Crystals of space group P3m1: bulk modulus, density and transverse speed of sound

This table lists the bulk modulus, density and transverse speed of sound of 13 crystals of space group P3m1, which I calculated with PBE in VASP.

| crystal | bulk modulus (GPa) | density (g/cm³) | transverse speed of sound (km/s) |
|---|---|---|---|
| Al3SbAs2 | 59.51 | 3.8 | 3.0 |
| MgCd3Te2S2 | 41.96 | 4.7 | 1.8 |
| MgZnO2 | 122.17 | 4.1 | 3.3 |
| Cd2SnSeS2 | 29.36 | 4.7 | 1.5 |
| YGaO3 | 69.94 | 5.2 | 2.9 |
| CdHg2Te3 | 34.50 | 6.8 | 1.4 |
| GeSn | 43.73 | 5.3 | 2.1 |
| MgZnCdTe3 | 36.86 | 4.8 | 1.8 |
| MgZnCdSe3 | 47.93 | 4.5 | 2.0 |
| ZnCd2TeSe2 | 44.46 | 5.4 | 1.8 |
| Al2Ga3InSb6 | 44.25 | 4.9 | 2.3 |
| Mg3TeSeS | 42.94 | 3.1 | 2.2 |
| Zn4TeSeS2 | 57.40 | 4.7 | 2.4 |

The transverse speed of sound is highest for MgZnO2, at 3.3 km/s, and lowest for CdHg2Te3, at 1.4 km/s. As a rule, the transverse speed of sound is higher where the bulk modulus is higher, though not in every case.

This does not hold for ZnCd2TeSe2 and Mg3TeSeS: ZnCd2TeSe2 has the higher bulk modulus of the two, 44.46 GPa against 42.94 GPa, and still the lower transverse speed of sound, 1.8 km/s against 2.2 km/s. The 6 crystals that contain cadmium have a mean transverse speed of sound of 1.7 km/s, the others one of 2.6 km/s.